**Crystals that contain nitrogen: calculated density and mean nearest-neighbour distance**

For 14 crystals that contain nitrogen, the table reports density and mean nearest-neighbour distance as obtained from calculations with PET-OMat-S. These calculations were carried out in UPET. Unlike the other columns, the mean atomic mass comes from the formula alone.

| crystal | density (g/cm³) | mean nearest-neighbour distance (Å) | mean atomic mass (u) |
|---|---|---|---|
| ZrHf3Ti2N6 (C2/m) | 10.02 | 2.21 | 67.21 |
| AlGaIn2N4 (Ama2) | 5.88 | 1.97 | 47.80 |
| Mn6Ni2CN (P4/mmm) | 6.87 | 2.08 | 47.30 |
| YSc2AlIn2N6 (Cm) | 4.84 | 2.06 | 43.29 |
| Li14P2N6O3 (P-3) | 2.15 | 1.87 | 11.65 |
| Sc2AlGaN4 (P3m1) | 3.90 | 1.98 | 30.33 |
| SiGe4SnN8 (R3m) | 6.22 | 1.92 | 39.24 |
| Ta3Cr3W2N4 (P4mm) | 13.55 | 2.11 | 93.55 |
| Ta2WCN2 (Amm2) | 14.94 | 2.23 | 97.63 |
| AlGa2N3 (P6_3mc) | 5.07 | 1.93 | 34.74 |
| Sc3InN4 (Cmmm) | 5.33 | 2.26 | 38.21 |
| ZrMoN2 (P-6) | 7.55 | 2.11 | 53.80 |
| GaIn3AsN3 (Amm2) | 6.19 | 2.15 | 66.39 |
| ScAlN2 (P-4m2) | 3.30 | 1.98 | 24.99 |

Crystals with a higher mean atomic mass tend to have a larger mean nearest-neighbour distance. The trend does not hold for Ta3Cr3W2N4 relative to Sc3InN4. The mean atomic mass is higher for Ta3Cr3W2N4 (93.55 u) than for Sc3InN4 (38.21 u). The mean nearest-neighbour distance of Ta3Cr3W2N4 (2.11 Å) is nonetheless smaller than that of Sc3InN4 (2.26 Å). The mean nearest-neighbour distance ranges from 1.87 Å for Li14P2N6O3 to 2.26 Å for Sc3InN4.